Work function and density of states near the Fermi level of films with (11-20) faces

We report here the work function and density of states near the Fermi level of 11 films with (11-20) faces, each calculated with optB88-vdW in CP2K. Prior to these calculations, all structures were relaxed with r2SCAN.

```
crystal          crystal structure    film  work function (eV)  DOS within 0.2 eV of the Fermi level (states/eV per atom)
TaSiC2(11-20)                  R3m   4.8 Å                 4.7                                                       0.28
ZrHfTiN3(11-20)               P3m1   4.7 Å                 3.5                                                       0.62
YB2(11-20)                  P6/mmm   8.2 Å                 3.2                                                       0.37
CdSnAs2(11-20)                R-3m   6.0 Å                 4.6                                                       0.81
Zr2CN(11-20)                  R-3m   8.2 Å                 3.4                                                       0.27
RuMo(11-20)                WC type   4.1 Å                 4.1                                                       1.34
Al4CuPt(11-20)                R-3m   4.1 Å                 4.7                                                       0.58
MgZr(11-20)                   R-3m  10.6 Å                 3.6                                                       0.99
TaN(11-20)                 WC type   5.9 Å                 4.7                                                       0.58
ZrNbC2(11-20)                 R-3m   8.0 Å                 3.8                                                       0.29
NbN(11-20)                 WC type   7.3 Å                 4.4                                                       0.58
```

At 1.34 states/eV per atom, the density of states near the Fermi level of RuMo(11-20) is the highest in the table. That of Zr2CN(11-20), 0.27 states/eV per atom, is the lowest. Comparing the density of states near the Fermi level with the work function across the table reveals no clear trend. A mean density of states near the Fermi level of 0.28 states/eV per atom is found for the 3 crystals that contain carbon, and one of 0.73 states/eV per atom for all others.